The table below lists the formation energy and band gap of 12 crystals of space group Cm, as they were calculated with LDA in VASP. No calculation was needed for the mean atomic mass, which was obtained from the formula of each crystal.

```
crystal	formation energy (eV/atom)	band gap (eV)	mean atomic mass (u)
Cd2HgSeS2	-0.488	0.19	94.8
TaSiGe	-0.363	0.00	93.9
AlGa3B2Sb5As	0.143	0.00	78.5
Zn4TeSe3	-0.569	0.82	78.3
Fe2Co2NiPd	0.059	0.00	65.8
Y3AlGaIn3N8	-0.948	1.19	51.2
Y2ScAlGaIn3N8	-0.961	1.22	48.5
HfTi7Si8	-0.853	0.00	46.1
Mg2ZnCd3O6	-1.876	0.60	45.6
AlGa4InN6	-0.826	1.72	42.1
Ga3AlN4	-1.040	2.66	36.5
GaAlN2	-1.272	3.10	31.2
```

For the 5 crystals that contain nitrogen, the mean band gap was 1.98 eV. For the rest of the table it was 0.23 eV. The mean atomic mass and the band gap largely ran against each other: a higher mean atomic mass usually came with a smaller band gap. An exception was found in Zn4TeSe3 and HfTi7Si8. Although the mean atomic mass was higher for Zn4TeSe3 (78.3 u) than for HfTi7Si8 (46.1 u), the band gap of Zn4TeSe3 was larger: 0.82 eV against 0.00 eV. As a rule, LDA underestimates band gaps compared with measurement.